Minimum direct gaps of crystals that contain germanium

For 9 crystals that contain germanium, minimum direct gaps were calculated with r2SCAN using the unnamed plane-wave code. The results are given below. Prior to these calculations, all structures were relaxed with rVV10. Unlike the other quantities, the mean atomic mass requires no calculation of the crystal. It is fixed by the formula.

| crystal | minimum direct gap (eV) | mean atomic mass (u) |
|---|---|---|
| GeSnTeSe (R3m) | 0.62 | 99.5 |
| GeTe (wurtzite) | 1.35 | 100.1 |
| GeS (Pnma) | 1.55 | 52.3 |
| GeSnSb4Te8 (R-3m) | 0.35 | 121.4 |
| ScGeSbTe4 (R3m) | 0.24 | 107.1 |
| GeBi2Te2S2 (R3m) | 0.24 | 115.7 |
| GeTe (rock salt) | 0.41 | 100.1 |
| ScGeSbS4 (R3m) | 0.54 | 52.5 |
| PtGeSe2S2 (P2/m) | 0.52 | 81.6 |

Splitting the table into the 3 crystals that contain antimony and the remainder gives mean minimum direct gaps of 0.38 eV and 0.78 eV, respectively. Minimum direct gap and mean atomic mass tend to move in opposite directions in this table. The tendency does not hold for GeTe (wurtzite) compared with PtGeSe2S2. Although the minimum direct gap of GeTe (wurtzite) is larger (1.35 eV against 0.52 eV), its mean atomic mass, 100.1 u, is higher than the 81.6 u of PtGeSe2S2.